### Calculated Young's modulus and elastic constant C44 for crystals that contain copper

Calculated here with PET-OMAD-S in UPET 0.3.1: Young's modulus and elastic constant C44 of 10 crystals that contain copper, one row per crystal.

```
crystal,structure,Young's modulus (GPa),C44 (GPa)
AlCuIr,half-Heusler,42,17.4
CuSe3,P4/mmm,33,1.6
AlCu2IN2,I-4m2,113,28.0
V3Cu,Cu3Au type,63,67.8
Ca2CdCuS4,P4/mmm,87,21.2
ZnCuSe2,R3m,44,14.0
MgCuSn,half-Heusler,93,37.8
InCuAg2,P-6m2,86,41.5
TiZnCu2S4,I-42m,49,21.1
Mg2AlCuSe4,I-42m,52,24.2
```

There is a general tendency for a higher Young's modulus to come with a higher elastic constant C44. Compared with V3Cu, AlCu2IN2 has a higher Young's modulus, 113 GPa against 63 GPa, and nevertheless a lower elastic constant C44, 28.0 GPa against 67.8 GPa.

At the top of the range sits V3Cu, with an elastic constant C44 of 67.8 GPa. CuSe3 is at the bottom with 1.6 GPa. Mean elastic constant C44: 13.3 GPa for the 3 crystals that contain selenium, 33.5 GPa for all others.